Density, lattice parameter a and formation energy of crystals of the CsCl type

For 10 crystals of the CsCl type, the density, lattice parameter a and formation energy were calculated with PBEsol using the unnamed code, and the results are given below.

```
crystal,density (g/cm³),a (Å),formation energy (eV/atom)
TlAs,9.963,3.5973,0.305
TlP,9.152,3.4952,0.527
SiSn,5.964,3.4446,0.370
TaAl,10.577,3.1960,0.094
TiZn,6.314,3.0998,-0.214
AlPt,12.864,3.0605,-0.938
AlPd,7.864,3.0427,-0.897
VRu,9.630,2.9705,-0.219
AlNi,6.067,2.8622,-0.673
VMn,7.699,2.8371,-0.330
```

A higher formation energy is, as a rule, accompanied by a larger lattice parameter a. VMn departs from this pattern relative to AlPt. Its formation energy is higher, -0.330 eV/atom against -0.938 eV/atom, while its lattice parameter a is smaller, 2.8371 Å against 3.0605 Å.

The series AlNi 2.8622 Å, AlPd 3.0427 Å, AlPt 3.0605 Å shows the lattice parameter a rising at every step down the group. At 3.5973 Å, the lattice parameter a of TlAs is the largest in the table. The smallest is that of VMn, at 2.8371 Å.